Crystals of two elements: computed density of states near the Fermi level and Fermi velocity

The table summarizes the density of states near the Fermi level and Fermi velocity computed for 12 crystals of two elements, using the revPBE method as implemented in Elk 10.4.9. All calculations were carried out on structures previously relaxed with PBEsol. The values of the mean atomic mass are derived from the composition alone and are not results of the calculations.

| crystal | structure | mean atomic mass (u) | DOS within 0.2 eV of the Fermi level (states/eV per atom) | mean Fermi velocity (×10⁵ m/s) |
|---|---|---|---|---|
| AuPt | CsCl type | 196.03 | 0.71 | 4.8 |
| GaP | WC type | 50.35 | 0.40 | 10.6 |
| ZrB | rock salt | 51.02 | 0.58 | 6.5 |
| AgSn | R-3m | 113.29 | 0.33 | 12.5 |
| WP | WC type | 107.41 | 0.38 | 6.9 |
| CoRh | WC type | 80.92 | 2.42 | 2.4 |
| Al2Cu | I4/mmm | 39.17 | 0.34 | 11.4 |
| InBi | Immm | 161.90 | 0.44 | 11.6 |
| AgW | Cmmm | 145.86 | 0.66 | 5.8 |
| NiPt | P4/mmm | 126.89 | 1.48 | 3.3 |
| PtGe | NiAs type | 133.86 | 0.43 | 7.9 |
| HfTi | R-3m | 113.18 | 1.61 | 3.8 |

The Fermi velocities range from 2.4 ×10⁵ m/s for CoRh to 12.5 ×10⁵ m/s for AgSn. In most cases, the density of states near the Fermi level is lower where the Fermi velocity is higher. This tendency is not followed by InBi and WP. Although the Fermi velocity of InBi is higher (11.6 ×10⁵ m/s against 6.9 ×10⁵ m/s), its density of states near the Fermi level of 0.44 states/eV per atom is higher than the 0.38 states/eV per atom of WP.